### Table: outward shift of the neighbours, maximum shift of a host atom and defect formation energy of point defects in crystals that contain antimony

Below are outward shift of the neighbours, maximum shift of a host atom and defect formation energy of 16 point defects in crystals that contain antimony. All values come from PET-OMat-S calculations run in UPET.

| crystal | crystal structure | defect | mean outward shift of neighbours (Å) | max. shift of a host atom (Å) | defect formation energy (eV) |
|---|---|---|---|---|---|
| GeBiSbTe4 | – | Ge vacancy, sheet, cell of 27 atoms | -0.184 | 0.25 | 1.18 |
| Sb4Se5S | – | S-on-Se antisite (site 1 of 3), sheet, cell of 20 atoms | -0.055 | 0.09 | 0.02 |
| Y2CuAuSb4 | P-4m2 | Cu-on-Y antisite, cell of 32 atoms | -0.008 | 0.22 | 3.57 |
| Ga6SbAs2P3 | P3m1 | Ga-on-P antisite (site 2 of 3), cell of 36 atoms | 0.037 | 0.06 | 1.79 |
| BiSbO4 | C2/c | Sb-on-Bi antisite, cell of 36 atoms | -0.023 | 0.09 | -0.05 |
| LiMgSb | half-Heusler | Sb vacancy, cell of 23 atoms | -0.096 | 0.15 | 2.50 |
| PbSb2O6 | P-31m | Pb-on-Sb antisite, cell of 27 atoms | 0.165 | 0.17 | 3.47 |
| Ga3SbAs2 | P3m1 | Ga vacancy (site 2 of 6), cell of 35 atoms | -0.145 | 0.27 | 2.83 |
| AlGa5Sb3P3 | P3m1 | Ga vacancy (site 4 of 5), cell of 35 atoms | 0.066 | 0.14 | 3.23 |
| AlSb | zinc blende | Al-on-Sb antisite, cell of 32 atoms | -0.095 | 0.09 | 1.94 |
| Ga2InSb3 | Cm | Sb vacancy (site 3 of 6), cell of 23 atoms | -0.260 | 0.76 | 1.73 |
| InAlSb2 | P3m1 | In-on-Sb antisite (next to 3 Al and 1 In), cell of 36 atoms | -0.030 | 0.11 | 1.58 |
| LaSbTe | P4/nmm | Te vacancy, cell of 23 atoms | 0.113 | 0.13 | 2.26 |
| InAu2SnSb2 | R3m | Sb vacancy (10-fold site), cell of 23 atoms | -0.107 | 0.24 | 0.13 |
| Al2InSb3 | I-4m2 | Sb-on-Al antisite, cell of 30 atoms | 0.261 | 0.26 | 1.37 |
| Pd2BiSb | P-6m2 | Sb-on-Pd antisite, cell of 32 atoms | 0.140 | 0.20 | 1.48 |

In this set, the defect formation energy does not follow the outward shift of the neighbours in any clear way.